This brief collects calculated values of maximum gap near the Fermi level, outward shift of the neighbours and maximum shift of a host atom for 7 zinc vacancies in crystals that contain selenium. All calculations were done with PBE in Quantum ESPRESSO 7.5.

| crystal | crystal structure | defect | max. gap near the Fermi level (eV) | mean outward shift of neighbours (Å) | max. shift of a host atom (Å) |
|---|---|---|---|---|---|
| Zn3Cd2SeS4 | R3m | Zn vacancy (site 3 of 3), cell of 29 atoms | 1.19 | 0.098 | 0.1 |
| ZnCdTeSe | Cm | Zn vacancy, +2.25% biaxial strain in the (11-20) plane, cell of 31 atoms | 0.51 | -0.093 | 0.2 |
| ZnCdSeS | Pmm2 | Zn vacancy, cell of 31 atoms | 1.04 | -0.048 | 0.2 |
| Zn3Te2Se | Cmc2_1 | Zn vacancy (site 1 of 3), cell of 23 atoms | 0.93 | -0.177 | 0.2 |
| Zn4Te2SeS | Amm2 | Zn vacancy (next to 2 S and 2 Te), cell of 31 atoms | 1.00 | -0.040 | 0.2 |
| Zn2TeSe | P3m1 | Zn vacancy (next to 3 Se and 1 Te), cell of 35 atoms | 0.77 | -0.078 | 0.2 |
| Zn2Cd3SeS4 | R3m | Zn vacancy (next to 3 S and 1 Se), cell of 29 atoms | 0.96 | 0.019 | 0.3 |

Of all entries, the Zn vacancy in Zn3Te2Se shows the smallest outward shift of the neighbours, -0.177 Å, while the Zn vacancy in Zn3Cd2SeS4 shows the largest, 0.098 Å. On the whole, the outward shift of the neighbours and the maximum gap near the Fermi level rise together: a larger outward shift of the neighbours mostly goes with a larger maximum gap near the Fermi level. One exception is the Zn vacancy in Zn2Cd3SeS4. Its outward shift of the neighbours of 0.019 Å is larger than the -0.048 Å of the Zn vacancy in ZnCdSeS, but its maximum gap near the Fermi level, 0.96 eV, is smaller than that of the Zn vacancy in ZnCdSeS, 1.04 eV. On average, the outward shift of the neighbours is 0.007 Å for the 4 crystals that contain sulfur, and -0.116 Å for the rest.